The band gaps of crystals that contain chlorine from calculations

We use the unnamed code with HSEsol to calculate the band gaps of 12 crystals that contain chlorine. The table shows the results. The crystal structures come from an earlier relaxation with PBE. Unlike the other columns, the mean atomic mass is not a calculated result but follows from the formula.

<table>
<tr><th>crystal</th><th>band gap (eV)</th><th>mean atomic mass (u)</th></tr>
<tr><td>Sc2Ni2N3Cl3 (P-6m2)</td><td>0.00</td><td>35.6</td></tr>
<tr><td>Sc2Mn2N3Cl3 (P-6m2)</td><td>0.00</td><td>34.8</td></tr>
<tr><td>Mn2NCl (R-3m)</td><td>0.00</td><td>39.8</td></tr>
<tr><td>Cs2InTlCl6 (R3m)</td><td>1.09</td><td>79.8</td></tr>
<tr><td>CsInCl3 (Fm-3m)</td><td>2.26</td><td>70.8</td></tr>
<tr><td>Rb2SnBr3Cl3 (Fmm2)</td><td>2.71</td><td>70.6</td></tr>
<tr><td>Cs2InTlCl6 (Fm-3m)</td><td>3.34</td><td>79.8</td></tr>
<tr><td>GeSnPb2Cl8 (Pm)</td><td>3.74</td><td>74.1</td></tr>
<tr><td>Li2BrCl (R-3m)</td><td>6.07</td><td>32.3</td></tr>
<tr><td>BaClF (P4/nmm)</td><td>6.70</td><td>63.9</td></tr>
<tr><td>CaClF (P4/nmm)</td><td>7.15</td><td>31.5</td></tr>
<tr><td>SrClF (P4/nmm)</td><td>7.21</td><td>47.4</td></tr>
</table>

In this table, the band gap and the mean atomic mass show no clear relation. The series CaClF 7.15 eV, SrClF 7.21 eV, BaClF 6.70 eV replaces one element by the next one down its group, yet the band gap does not change in one direction throughout.

The calculations leave open whether each crystal can be made. Some of them are known only on paper.